# Results for point defects in crystals that contain aluminium: maximum atomic spin moment and maximum gap near the Fermi level

The table below lists the maximum atomic spin moment and maximum gap near the Fermi level of 6 point defects in crystals that contain aluminium. I calculated all values with PBEsol0 in VASP. Before these calculations, I relaxed the crystal structures with r2SCAN.

| crystal | crystal structure | defect | max. spin moment of an atom (μB) | max. gap near the Fermi level (eV) |
|---|---|---|---|---|
| AlIn5As6 | P3m1 | As vacancy (site 3 of 6), cell of 35 atoms | 0.052 | 0.3 |
| AlGaO3 | R32 | 16.7% F | 0.420 | 2.3 |
| Al3GaO6 | R3 | 8.33% Sn | 0.376 | 4.0 |
| Zn3Al2Se6 | R3 | 8.33% In | 0.207 | 2.0 |
| Al2GaInN4 | Cm | C-doped, cell of 32 atoms | 0.273 | 1.6 |
| Al5As3P2 | R3m | Pb-doped, cell of 30 atoms | 0.093 | 0.8 |

Among these crystals, the maximum gap near the Fermi level of Al3GaO6 with 8.33% Sn is largest, at 4.0 eV, while that of the As vacancy in AlIn5As6 is smallest, at 0.3 eV. In most cases, the crystal with the larger maximum atomic spin moment also has the larger maximum gap near the Fermi level. Not every pair follows this. For AlGaO3 with 16.7% F the maximum atomic spin moment is 0.420 μB and for Al3GaO6 with 8.33% Sn it is 0.376 μB, so AlGaO3 with 16.7% F has the larger maximum atomic spin moment, yet the maximum gap near the Fermi level of AlGaO3 with 16.7% F, 2.3 eV, is smaller than that of Al3GaO6 with 8.33% Sn, 4.0 eV. Averaged over the 3 crystals that contain gallium, the maximum gap near the Fermi level is 2.6 eV. The remaining crystals average 1.0 eV.